Calculated mean nearest-neighbour distance, minimum direct gap and density of crystals that contain selenium

For 6 crystals that contain selenium, the mean nearest-neighbour distance, minimum direct gap and density come from calculations with rev-vdW-DF2 in Quantum ESPRESSO. The table collects them.

```
crystal             mean nearest-neighbour distance (Å)  minimum direct gap (eV)  density (g/cm³)
InSe (C2/m)                                        2.70                     1.04              6.0
HfSe2 (R-3m)                                       2.67                     1.44              7.2
Ge2SbAsSe5 (P3m1)                                  2.77                     0.22              5.7
CdSe (zinc blende)                                 2.66                     0.35              5.5
Ga2TeSe (P3m1)                                     2.52                     0.21              5.2
Ga4TeSe3 (P6_3mc)                                  2.49                     0.33              5.1
```

HfSe2 has the highest density in the table, 7.2 g/cm³. Ga4TeSe3 has the lowest, 5.1 g/cm³. As a tendency, the mean nearest-neighbour distance is larger in crystals whose density is higher. HfSe2 and Ge2SbAsSe5 go against this. HfSe2 has a higher density (7.2 g/cm³ against 5.7 g/cm³), yet its mean nearest-neighbour distance is smaller (2.67 Å against 2.77 Å).